### Computed volume per atom, density, minimum direct gap and effective electron mass for crystals that contain sodium

I calculated the volume per atom, density, minimum direct gap and effective electron mass of 11 crystals that contain sodium with PBEsol in VASP and list the results in the table below.

```
crystal             volume per atom (Å³)  density (g/cm³)  minimum direct gap (eV)  electron mass (mₑ)
Na2Se (Pn-3m)                       40.3            1.716                    1.415                0.29
NaSrP (P4/nmm)                      32.1            2.442                    0.297                0.09
Na2PdBr3Cl (Amm2)                   26.4            3.836                    0.783                0.61
Na3AsSe3 (P2_13)                    24.4            3.703                    1.992                1.82
NaHfCu3Se4 (P-43m)                  22.9            5.698                    1.440                0.26
Na2BeSnS4 (I-4)                     22.1            2.838                    2.310                0.35
NaCuBr2 (R-3m)                      21.7            4.715                    1.250                0.24
Na2Li2SeS (R3m)                     20.7            2.282                    2.602                0.29
Na2CuP (Cmcm)                       19.2            3.031                    0.740                0.24
NaTaNbAgO6 (R3)                     13.0            6.393                    2.755                1.82
BaNaTiNbO6 (F-43m)                  12.4            5.325                    1.654                0.47
```

I observe a tendency for the minimum direct gap to increase along with the effective electron mass, with some exceptions. An exception is found for Na2PdBr3Cl and Na2Li2SeS: the effective electron mass of Na2PdBr3Cl is larger (0.61 mₑ against 0.29 mₑ), yet its minimum direct gap is smaller (0.783 eV against 2.602 eV).